## Band gap and Poisson's ratio of crystals of two elements

For 17 crystals of two elements, the band gap and Poisson's ratio were calculated with r2SCAN+D3(BJ) in GPAW 26.7.0 and are given in the table.

| crystal | structure | band gap (eV) | Poisson's ratio |
|---|---|---|---|
| NaF | rock salt | 7.3 | 0.23 |
| ZnCl2 | P4_2/nmc | 4.5 | 0.28 |
| PBr3 | P6_3 | 3.3 | 0.27 |
| Rb2S | antifluorite | 2.4 | 0.32 |
| AsI3 | R-3 | 2.4 | 0.08 |
| ZnSe | P4/nmm | 2.1 | 0.22 |
| ZnSe | zinc blende | 2.0 | 0.30 |
| HgS | Pnma | 1.8 | 0.30 |
| HgI2 | P4_2/nmc | 1.6 | 0.32 |
| GaSe | R3m | 1.5 | 0.24 |
| BP | wurtzite | 1.1 | 0.12 |
| CdS | rock salt | 0.7 | 0.30 |
| Mg2Pb | antifluorite | 0.3 | 0.20 |
| Sr3Ca5 | I4/mmm | 0.0 | 0.30 |
| ZrTe2 | CdI2 type | 0.0 | 0.20 |
| TiS2 | Pa-3 | 0.0 | 0.33 |
| SnTe2 | R-3m | 0.0 | 0.32 |

No clear trend links the Poisson's ratio to the band gap here. The 4 crystals that contain sulfur have a mean Poisson's ratio of 0.31. The others have a mean Poisson's ratio of 0.24.